Results on formation energy and mean nearest-neighbour distance for crystals of space group P4/mmm

The table below lists formation energy and mean nearest-neighbour distance for 13 crystals of space group P4/mmm, all calculated at the r2SCAN level with VASP.

| crystal | formation energy (eV/atom) | mean nearest-neighbour distance (Å) |
|---|---|---|
| Li3La | 0.277 | 3.20 |
| La2CuAu | -0.490 | 3.20 |
| PbSb | 0.074 | 3.13 |
| Ti2TaAlW4 | 0.095 | 2.75 |
| HfNbRu2Mo4 | 0.080 | 2.73 |
| NiPt2Os | 0.189 | 2.69 |
| ZnAgRe2 | 0.569 | 2.61 |
| ZnCd2Br4F2 | -1.450 | 2.35 |
| LuMgNO | -2.423 | 2.23 |
| Sr2NbBiO6 | -2.501 | 2.23 |
| Ca2SnPbO6 | -2.005 | 2.20 |
| Sr2RuSnO6 | -2.237 | 2.16 |
| ScTaPb2O6 | -2.582 | 2.14 |

- Among these crystals, ZnAgRe2 has the highest formation energy (0.569 eV/atom) and ScTaPb2O6 the lowest (-2.582 eV/atom).
- Where the formation energy is higher, the mean nearest-neighbour distance is usually larger too.
- For ZnAgRe2 and La2CuAu, things go the other way: ZnAgRe2 leads in formation energy with 0.569 eV/atom against -0.490 eV/atom, but its mean nearest-neighbour distance is smaller, at 2.61 Å compared with 3.20 Å.
- One more exception appears for NiPt2Os and PbSb. Even though NiPt2Os has the higher formation energy, 0.189 eV/atom versus 0.074 eV/atom for PbSb, the mean nearest-neighbour distance of NiPt2Os is smaller, with 2.69 Å versus 3.13 Å.